**Data memo: shear modulus and bulk modulus of crystals of four elements**

The table lists the shear modulus and bulk modulus of 15 crystals of four elements, calculated with PET-OMAD-S in UPET 0.3.1. The column for mean atomic mass follows directly from each formula and involves no calculation of the crystal.

| crystal | structure | shear modulus (GPa) | bulk modulus (GPa) | mean atomic mass (u) |
|---|---|---|---|---|
| Ca2Hf2SiCl5 | Immm | 19 | 43.47 | 64.2 |
| ZrTiTa2W2 | Pmna | 63 | 184.23 | 144.8 |
| MgGeC2N4 | C2/m | 36 | 95.21 | 22.1 |
| InCdPS | R3m | 25 | 60.43 | 72.6 |
| SrLaCu4Si4 | Cmmm | 63 | 96.50 | 59.3 |
| ZnCd3HgSe5 | Cc | 17 | 53.56 | 99.8 |
| AlGa2In2Sb5 | C222_1 | 23 | 44.07 | 100.5 |
| ZrNiRuSi2 | I-4m2 | 86 | 180.88 | 61.4 |
| Zr2Ti2SiGe | Amm2 | 65 | 118.66 | 63.1 |
| GaB2SbAs2 | I-4m2 | 60 | 93.98 | 60.5 |
| TiVW2O8 | Cmm2 | 115 | 252.59 | 49.5 |
| V2CuBiO7 | C2 | 26 | 59.46 | 44.2 |
| HfTiTaN3 | P3m1 | 136 | 281.38 | 74.9 |
| LuMgAlC2 | P-4m2 | 87 | 115.60 | 50.1 |
| Zn4TeSeS2 | R3m | 29 | 63.10 | 66.5 |

Crystals with a higher shear modulus mostly have a higher bulk modulus as well. One exception is LuMgAlC2 against ZrTiTa2W2: LuMgAlC2 has the higher shear modulus (87 GPa against 63 GPa), yet its bulk modulus is lower (115.60 GPa against 184.23 GPa). The 4 crystals that contain titanium have a mean shear modulus of 95 GPa. The others average 43 GPa.